Each of the 9 nitrogen interstitials in crystals that contain carbon in the table has its maximum shift of a host atom and defect formation energy listed, as calculated with r2SCAN in VASP 6.6.1.

```
crystal    crystal structure                            defect  max. shift of a host atom (Å)  defect formation energy (eV)
HfC                rock salt  N interstitial, cell of 55 atoms                           0.59                          3.04
Hf2Ti2CN3                R3m  N interstitial, cell of 33 atoms                           0.26                          2.92
LiC6                  P6/mmm  N interstitial, cell of 43 atoms                           0.61                          5.20
Zr3HfCN3                 R3m  N interstitial, cell of 33 atoms                           0.16                          2.64
Hf2TiC3                P-3m1  N interstitial, cell of 25 atoms                           0.20                          3.32
TaVC2                 P4/mmm  N interstitial, cell of 33 atoms                           0.38                          4.01
TaMoCN                  P3m1  N interstitial, cell of 33 atoms                           0.47                          3.85
WMo2C3                 P-6m2  N interstitial, cell of 25 atoms                           0.57                          3.84
ZrNbCN                  P3m1  N interstitial, cell of 37 atoms                           0.23                          2.83
```

Crystals with a larger maximum shift of a host atom mostly have a higher defect formation energy as well. An exception appears with the N interstitial in HfC (maximum shift of a host atom 0.59 Å, defect formation energy 3.04 eV) and the N interstitial in TaVC2 (maximum shift of a host atom 0.38 Å, defect formation energy 4.01 eV): the crystal with the larger maximum shift of a host atom, the N interstitial in HfC, has the lower defect formation energy. The N interstitial in Hf2Ti2CN3 and the N interstitial in Hf2TiC3 also go against the tendency. The maximum shift of a host atom of the N interstitial in Hf2Ti2CN3 is larger, at 0.26 Å compared with 0.20 Å for the N interstitial in Hf2TiC3, but its defect formation energy is lower, with 2.92 eV against 3.32 eV. The largest maximum shift of a host atom in the table belongs to the N interstitial in LiC6, at 0.61 Å. At the other end is the N interstitial in Zr3HfCN3, with 0.16 Å. The 4 crystals that contain nitrogen have a mean maximum shift of a host atom of 0.28 Å. The others average 0.47 Å. Here the defects carry no charge, and their energies refer to exchange of atoms with the pure elements.